Below are density, maximum zone-centre phonon frequency without LO shift and minimum optical phonon frequency of 10 crystals of three elements. None of the values is measured. They were computed in MACE 0.3.16 with MACE-MPA-0+D3(BJ). The formula determines the mean atomic mass. No calculation was involved.

```
crystal   structure  density (g/cm³)  mean atomic mass (u)  max. phonon at Γ, no LO shift (cm⁻¹)  min. optical phonon at Γ (cm⁻¹)
NaPO3          R-3c            4.144                    20                                 873.2                            86.79
Ce3ZrO8      P4/mmm            6.923                    53                                 601.7                            63.50
TiBrN          Pmmn            4.352                    47                                 585.9                            70.81
MgZn5O6        P31m            5.117                    37                                 525.1                            97.39
WMo3S8         Imm2            5.641                    61                                 484.5                            22.52
CdPbO2         P4mm            8.169                    88                                 453.1                            85.72
Li2AgCl3       Immm            3.473                    38                                 295.4                            31.73
Mg2SnSe3       Immm            4.965                    67                                 236.0                            71.65
In2TeSe      P6_3mc            5.535                   109                                 205.1                            13.63
HgCdTe2      Pmn2_1            6.702                   142                                 145.1                            18.53
```

The trend is negative. A higher mean atomic mass usually comes with a lower maximum zone-centre phonon frequency without LO shift. The trend fails for Ce3ZrO8 and MgZn5O6. By mean atomic mass, Ce3ZrO8 is ahead: 53 u against 37 u. By maximum zone-centre phonon frequency without LO shift, the result is higher for Ce3ZrO8: 601.7 cm⁻¹ against 525.1 cm⁻¹. NaPO3 has the highest maximum zone-centre phonon frequency without LO shift in the table: 873.2 cm⁻¹. HgCdTe2 has the lowest: 145.1 cm⁻¹.